The table below lists the formation energy, maximum atomic spin moment and volume per atom of 13 crystals that contain silver, calculated with PBE in VASP.

\begin{tabular}{lrrrr}
\hline
crystal & structure & formation energy (eV/atom) & max. spin moment of an atom (μB) & volume per atom (Å³) \\
\hline
La5In2Ni2Ag2 & Pbam & -0.391 & 0.0 & 26.0 \\
Mg2NiAgSb2 & I-4c2 & -0.264 & 0.0 & 20.6 \\
Ca2Ni4Ag3 & Cmcm & -0.010 & 0.2 & 17.9 \\
CoCu4Ag & Cm & 0.195 & 1.5 & 12.9 \\
Cd3CoNi3Ag & P4mm & 0.204 & 1.7 & 15.5 \\
Co3Ag2Ru & P3m1 & 0.258 & 1.7 & 13.7 \\
CaAl6Fe2Ag3 & P6/mmm & -0.029 & 1.8 & 17.0 \\
CoAgAu2 & I4/mmm & 0.207 & 1.9 & 16.5 \\
Mn6AgGe4 & R-3m & 0.007 & 2.5 & 14.1 \\
V2AgPd2Sb4 & I4/mmm & 0.102 & 2.6 & 21.6 \\
FeAgP & P-62m & 0.351 & 2.6 & 15.0 \\
LiNd2AgAs4 & P-4m2 & -0.901 & 2.9 & 21.2 \\
MnAgP & P-62m & 0.163 & 3.9 & 16.4 \\
\hline
\end{tabular}

The mean maximum atomic spin moment is 0.5 μB among the 4 crystals that contain nickel and 2.4 μB among the others. Within this set, the maximum atomic spin moment does not follow the formation energy in any clear way.